### The electron affinity, mean nearest-neighbour distance, surface energy and ionisation energy of films with (0001) faces from calculation

For 10 films with (0001) faces I computed the electron affinity, mean nearest-neighbour distance, surface energy and ionisation energy with PBE. The calculations were carried out in VASP, and the table summarizes the results.

```
crystal         crystal structure    film  electron affinity (eV)  mean nearest-neighbour distance (Å)  surface energy (J/m²)  ionisation energy (eV)
TiNiO3(0001)                  R-3  18.4 Å                   6.855                                 1.90                    1.4                    6.89
In2Se3(0001)                 R-3c  12.6 Å                   5.857                                 2.74                    0.1                    6.16
Sn3N4(0001)                P6_3/m   6.9 Å                   5.547                                 2.02                    1.5                    5.81
Si3N4(0001)                P6_3/m   4.4 Å                   4.623                                 1.68                    2.8                    5.84
TiZnO3(0001)                  R-3  18.8 Å                   3.265                                 1.91                    0.5                    6.35
CaMg2Sb2(0001)              P-3m1  15.2 Å                   2.764                                 2.91                    0.5                    3.93
AlN(0001)                P6_3/mmc   6.3 Å                   2.231                                 1.91                    0.8                    5.42
Na3Sb(0001)              P6_3/mmc   4.8 Å                   2.211                                 3.07                    0.3                    2.77
Al2O3(0001)                  R-3c  13.1 Å                   1.748                                 1.83                    1.5                    6.49
La2O3(0001)                 P-3m1  12.4 Å                   1.516                                 2.44                    0.6                    5.56
```

I observe a general tendency for the mean nearest-neighbour distance to be smaller in crystals whose surface energy is higher, with some exceptions. The trend breaks down for Sn3N4(0001) relative to TiNiO3(0001). Its surface energy is higher, at 1.5 J/m² against 1.4 J/m², but its mean nearest-neighbour distance is larger, at 2.02 Å against 1.90 Å. The surface energy ranges from 0.1 J/m² for In2Se3(0001) to 2.8 J/m² for Si3N4(0001). The mean surface energy is 1.7 J/m² among the 3 crystals that contain nitrogen and 0.7 J/m² among those that do not.